The table below lists the minimum optical phonon frequency, mean nearest-neighbour distance, maximum zone-centre phonon frequency without LO shift and formation energy of 9 crystals of space group R3m, all calculated with MACE-MPA-0 in MACE.

```
crystal       min. optical phonon at Γ (cm⁻¹)  mean nearest-neighbour distance (Å)  max. phonon at Γ, no LO shift (cm⁻¹)  formation energy (eV/atom)
Fe2NiPt                                  66.6                               2.5563                                240.84                     -0.0146
Li4ZnGaAg2                               62.5                               2.7054                                361.93                     -0.2686
VCoNiSi3                                112.9                               2.3421                                331.18                     -0.3826
Al6GaAs6P                                38.4                               2.4542                                378.03                     -0.4808
Ti7TaC4                                 144.5                               2.1042                                672.65                     -0.6690
Zn3Ga2O6                                 56.5                               1.9818                                614.36                     -1.7388
Zr3Hf2Pb5O15                            -39.5                               2.1331                                746.63                     -2.6494
CaTi2PbO6                              -140.5                               1.9947                                810.68                     -2.8490
CaZr2PbO6                              -159.1                               2.1211                                770.58                     -2.9359
```

In this set, no crystal exceeds Fe2NiPt in formation energy (-0.0146 eV/atom), and none falls below CaZr2PbO6 (-2.9359 eV/atom). On the whole, the formation energy is lower in crystals whose maximum zone-centre phonon frequency without LO shift is higher, although not in every case. A counterexample is provided by Li4ZnGaAg2 and VCoNiSi3. With a maximum zone-centre phonon frequency without LO shift of 361.93 cm⁻¹, Li4ZnGaAg2 lies above VCoNiSi3 at 331.18 cm⁻¹, but its formation energy, at -0.2686 eV/atom, is higher than the -0.3826 eV/atom found for VCoNiSi3. A useful split is between the 3 crystals that contain lead and the others. The mean formation energy is -2.8114 eV/atom for the former and -0.5924 eV/atom for the latter. By convention, imaginary phonon frequencies are reported as negative numbers, as in the table here. Any such entry means that the structure is not stable in the given form.